## Elastic constant C44 and longitudinal speed of sound, crystals of four elements

The table below holds elastic constant C44 and longitudinal speed of sound for 18 crystals of four elements. All values were calculated with MACE-MPA-0 using MACE.

| crystal | C44 (GPa) | longitudinal speed of sound (km/s) |
|---|---|---|
| FeCo2Ni4Pt (P-4m2) | 135 | 5.711 |
| TaWSi2Ge2 (P4mm) | 120 | 5.665 |
| CrAlWC (P6_3mc) | 116 | 6.188 |
| TiCo6SiGe5 (P6mm) | 80 | 6.316 |
| Al7Ir3WMo (P312) | 73 | 5.182 |
| ZrTaSiN (R3m) | 63 | 4.551 |
| Sc2AlBiO6 (R-3) | 49 | 6.452 |
| Ca2TiReO6 (Fm-3m) | 49 | 7.084 |
| LaLuBiSb (R3m) | 42 | 3.344 |
| CuAgIrRu (P3m1) | 38 | 4.382 |
| Mg4SiSnO8 (P3m1) | 37 | 5.821 |
| Al4B4Sb5As3 (P3m1) | 28 | 4.944 |
| LuScAl2O6 (P3m1) | 24 | 5.286 |
| Ba2LaNbO6 (Fm-3m) | 20 | 5.352 |
| ZnSnAsP (R3m) | 15 | 4.055 |
| NaLuBiI (P4/mmm) | 13 | 2.925 |
| K3NaTe2O6 (P-3) | 11 | 3.581 |
| CsSnI2Br (P4/mmm) | 5 | 2.645 |

FeCo2Ni4Pt has the highest elastic constant C44 in the table, 135 GPa. CsSnI2Br has the lowest, 5 GPa. Crystals with a higher longitudinal speed of sound mostly have a higher elastic constant C44 as well.

Counterexample: longitudinal speed of sound of Ca2TiReO6 is higher than that of TaWSi2Ge2 (7.084 km/s, 5.665 km/s), yet the elastic constant C44 of Ca2TiReO6 is lower (49 GPa, 120 GPa). FeCo2Ni4Pt and Mg4SiSnO8: nearly equal longitudinal speed of sound (5.711 km/s, 5.821 km/s), clearly different elastic constant C44 (135 GPa, 37 GPa).